For 7 crystals of space group Pm-3n, the table gives lattice parameter a and formation energy as calculated with r2SCAN+rVV10 in VASP 6.6.1.

| crystal | a (Å) | formation energy (eV/atom) |
|---|---|---|
| Mo3Sn | 5.09 | 0.0286 |
| Ta3Sn | 5.29 | -0.0983 |
| Ta3Pb | 5.34 | 0.2057 |
| Nb3Sn | 5.31 | -0.2477 |
| AlMo3 | 4.94 | -0.2534 |
| NiMo3 | 4.85 | 0.0706 |
| PtMo3 | 4.98 | -0.0994 |

In this table the formation energy and the lattice parameter a show no clear relation. At the top of the range, Ta3Pb reaches a formation energy of 0.2057 eV/atom. At the bottom stands AlMo3 with -0.2534 eV/atom.